The table below lists the lattice parameter a and density of 7 crystals of the Cu3Au type, calculated with PBEsol+D3(BJ) in GPAW. The column for the mean atomic mass requires no calculation, as it is given by the formula of each crystal.

```
crystal  a (Å)  mean atomic mass (u)  density (g/cm³)
Au3Pd    4.004                 174.3             18.0
TiPt3    3.860                 158.3             18.3
Rh3Ir    3.769                 125.2             15.5
In3Sb    4.637                 116.6              7.8
InAg3    4.075                 109.6             10.8
ScGa3    3.983                  63.5              6.7
Fe3Ge    3.567                  60.0              8.8
```

In this table, the density and the lattice parameter a show no clear relation to each other. The lattice parameter a ranges from 3.567 Å for Fe3Ge up to 4.637 Å for In3Sb.